### Table of outward shift of the neighbours, maximum shift of a host atom and density of states near the Fermi level for point defects in crystals that contain gallium

We have now calculated the outward shift of the neighbours, maximum shift of a host atom and density of states near the Fermi level for 6 point defects in crystals that contain gallium, using LDA in VASP, and the results are collected in the table.

```
crystal     crystal structure                                                       defect  mean outward shift of neighbours (Å)  max. shift of a host atom (Å)  DOS within 0.4 eV of the Fermi level (states/eV per atom)
LiMg2Ga               Heusler                                 Li vacancy, cell of 31 atoms                                 -0.10                           0.10                                                        0.2
Li2GaRh                 F-43m         Li vacancy (next to 4 Ga and 4 Li), cell of 31 atoms                                 -0.14                           0.19                                                        0.3
Ga2InSbAs2               P3m1  In-on-As antisite (next to 3 Ga and 1 In), cell of 24 atoms                                  0.07                           0.11                                                        0.2
GaInSb2                  P3m1                          In-on-Ga antisite, cell of 36 atoms                                  0.13                           0.13                                                        0.1
Ga3SbAsP                 P3m1   As-on-Ga antisite (next to 3 P and 1 Sb), cell of 24 atoms                                  0.10                           0.13                                                        0.1
LaGa3Pd                 I-4m2                                 Pd vacancy, cell of 24 atoms                                 -0.01                           0.24                                                        0.4
```

Where the outward shift of the neighbours is larger, the density of states near the Fermi level is usually lower. The Pd vacancy in LaGa3Pd and the Li vacancy in LiMg2Ga go against this. The outward shift of the neighbours of the Pd vacancy in LaGa3Pd is larger (-0.01 Å versus -0.10 Å), but its density of states near the Fermi level, 0.4 states/eV per atom, is higher than the 0.2 states/eV per atom of the Li vacancy in LiMg2Ga. For the 3 crystals that contain antimony, the density of states near the Fermi level comes to 0.1 states/eV per atom on average, against 0.3 states/eV per atom for the remaining ones.